Results for crystals that contain aluminium: band gaps

For 16 crystals that contain aluminium, the table shows the band gaps. These were obtained from PBE+D3 calculations in SIESTA. These calculations start from structures relaxed with PBE. The mean atomic mass follows directly from the formula. No calculation is needed for it.

| crystal | structure | band gap (eV) | mean atomic mass (u) |
|---|---|---|---|
| AlIn5P6 | P31m | 0.98 | 65.6 |
| AlGaO3 | C2/m | 2.92 | 28.9 |
| AlInP2 | Cm | 1.69 | 50.9 |
| Zn2AlGaIn2O8 | R3m | 1.48 | 41.8 |
| AlInO3 | Cc | 2.20 | 38.0 |
| LaAl2BiO6 | I-42m | 2.52 | 49.8 |
| AlGaIn2Se6 | Cm | 0.53 | 80.0 |
| AlGaIn2S6 | Cm | 1.16 | 51.9 |
| AlGaIn2O6 | Cm | 1.38 | 42.2 |
| Al2Ga2InSb5 | R3m | 0.00 | 91.7 |
| LaAl2BiO6 | P4_2/mcm | 2.75 | 49.8 |
| AlGa3S6 | Cm | 1.11 | 42.9 |
| ZnAlInO4 | R3m | 1.89 | 38.7 |
| AlInCdO4 | R3m | 0.89 | 45.5 |
| Al2GaP3 | I-4m2 | 1.61 | 36.1 |
| AlIn4P5 | Imm2 | 0.96 | 64.1 |

The band gap is largest for AlGaO3, with 2.92 eV. It is smallest for Al2Ga2InSb5, with 0.00 eV. Crystals with a larger band gap mostly have a lower mean atomic mass. There are exceptions.

LaAl2BiO6 (P4_2/mcm) does not fit the pattern when set beside Al2GaP3. Its band gap is larger (2.75 eV against 1.61 eV). Its mean atomic mass is higher (49.8 u against 36.1 u). LaAl2BiO6 (I-42m) is another exception. Its band gap is larger than that of Zn2AlGaIn2O8, at 2.52 eV against 1.48 eV. Yet its mean atomic mass is higher, at 49.8 u against 41.8 u. Consider AlGaIn2O6 1.38 eV, AlGaIn2S6 1.16 eV, AlGaIn2Se6 0.53 eV. Only one element changes, going down its group. The band gap drops each time. The mean band gap is 2.00 eV for the 8 crystals that contain oxygen. It is 1.00 eV for the remaining crystals.